The table holds calculated bulk modulus, formation energy and lattice parameter a of 11 crystals of space group Im-3m. Method: PBE. Program: unnamed code.

| crystal | bulk modulus (GPa) | formation energy (eV/atom) | a (Å) |
|---|---|---|---|
| Y3Mg4Sc | 42.77 | -0.076 | 7.5120 |
| Li4Mg3Hg | 27.56 | -0.152 | 6.7562 |
| AlFe3Co4 | 184.89 | -0.192 | 5.7002 |
| YSc3Cu4 | 82.64 | -0.253 | 6.6361 |
| Li4MgHg3 | 30.94 | -0.314 | 6.6612 |
| AlRu4Ge3 | 212.32 | -0.354 | 6.0414 |
| Sc4Al3Cu | 78.82 | -0.397 | 6.7300 |
| Al3FeCo4 | 185.96 | -0.456 | 5.6989 |
| Y3ScHg4 | 67.31 | -0.489 | 7.3651 |
| Y3ScRh4 | 115.08 | -0.845 | 6.7710 |
| W3MoO12 | 226.92 | -2.061 | 7.6479 |

- W3MoO12 has the largest lattice parameter a in the table, 7.6479 Å. The smallest lattice parameter a belongs to Al3FeCo4, with 5.6989 Å.
- Sorting by lattice parameter a gives no clear order in the bulk modulus.
- The crystals that contain aluminium number 4. Their lattice parameter a is 6.0426 Å on average, against 7.0499 Å for the others.